We used Quantum ESPRESSO 7.5 with LDA to calculate the density of states near the Fermi level and lattice parameter a of 9 crystals with the zinc-blende structure. The table shows the values.

\begin{tabular}{lrr}
\hline
crystal & DOS within 0.2 eV of the Fermi level (states/eV per atom) & a (Å) \\
\hline
HfN & 0.31 & 4.81 \\
ZrN & 0.35 & 4.89 \\
TiN & 0.43 & 4.52 \\
GaSi & 0.56 & 5.53 \\
FeN & 0.63 & 4.14 \\
InSi & 0.64 & 5.95 \\
CuSe & 0.73 & 5.34 \\
SnP & 1.00 & 6.06 \\
ZrS & 1.03 & 5.64 \\
\hline
\end{tabular}

Crystals with a larger lattice parameter a mostly have a higher density of states near the Fermi level as well. The tendency does not hold for ZrN and FeN. Although the lattice parameter a of ZrN is larger (4.89 Å against 4.14 Å), its density of states near the Fermi level is lower (0.35 states/eV per atom against 0.63 states/eV per atom). The lattice parameter a shows no steady trend down the group (TiN 4.52 Å, ZrN 4.89 Å, HfN 4.81 Å).